## Electron affinity, band gap and surface energy in films with (11-20) faces

The table lists the electron affinity, band gap and surface energy of 12 films with (11-20) faces, calculated with PBE in VASP.

<table>
<tr><th>crystal</th><th>crystal structure</th><th>film</th><th>electron affinity (eV)</th><th>band gap (eV)</th><th>surface energy (J/m²)</th></tr>
<tr><td>B2SbP(11-20)</td><td>P3m1</td><td>8.7 Å</td><td>4.5</td><td>0.356</td><td>0.782</td></tr>
<tr><td>CdGeN2(11-20)</td><td>R3m</td><td>5.0 Å</td><td>4.9</td><td>0.359</td><td>0.743</td></tr>
<tr><td>In4AsP2N(11-20)</td><td>R3m</td><td>10.2 Å</td><td>4.6</td><td>0.436</td><td>0.358</td></tr>
<tr><td>Ga2InAs2P(11-20)</td><td>P3m1</td><td>6.2 Å</td><td>4.6</td><td>0.498</td><td>0.532</td></tr>
<tr><td>ZnCdBrN(11-20)</td><td>R3m</td><td>6.9 Å</td><td>4.7</td><td>0.606</td><td>-0.134</td></tr>
<tr><td>SrZn2As2(11-20)</td><td>P-3m1</td><td>8.5 Å</td><td>3.1</td><td>0.773</td><td>0.527</td></tr>
<tr><td>ScAlGaN3(11-20)</td><td>P3m1</td><td>7.6 Å</td><td>3.3</td><td>0.857</td><td>2.267</td></tr>
<tr><td>AlGa2As3(11-20)</td><td>P3m1</td><td>8.1 Å</td><td>4.0</td><td>1.105</td><td>0.600</td></tr>
<tr><td>AlIn4Sb3As2(11-20)</td><td>R3m</td><td>4.5 Å</td><td>3.7</td><td>1.276</td><td>0.320</td></tr>
<tr><td>CuCl(11-20)</td><td>wurtzite</td><td>3.8 Å</td><td>3.2</td><td>1.595</td><td>0.029</td></tr>
<tr><td>LaAgO2(11-20)</td><td>P6_3/mmc</td><td>3.8 Å</td><td>2.0</td><td>2.733</td><td>0.549</td></tr>
<tr><td>LiHF2(11-20)</td><td>R-3m</td><td>9.1 Å</td><td>1.3</td><td>7.472</td><td>0.251</td></tr>
</table>

Among the entries, the largest band gap belongs to LiHF2(11-20), at 7.472 eV, and the smallest to B2SbP(11-20), at 0.356 eV. In most cases, the electron affinity is smaller where the band gap is larger. Comparing ZnCdBrN(11-20) with B2SbP(11-20) gives a counterexample. The band gap of ZnCdBrN(11-20) (0.606 eV) exceeds that of B2SbP(11-20) (0.356 eV), while the electron affinity of ZnCdBrN(11-20) (4.7 eV) is larger than that of B2SbP(11-20) (4.5 eV). Another exception is found in AlIn4Sb3As2(11-20) relative to SrZn2As2(11-20): the band gap is larger for AlIn4Sb3As2(11-20) (1.276 eV versus 0.773 eV), whereas the electron affinity is larger for AlIn4Sb3As2(11-20) (3.7 eV versus 3.1 eV).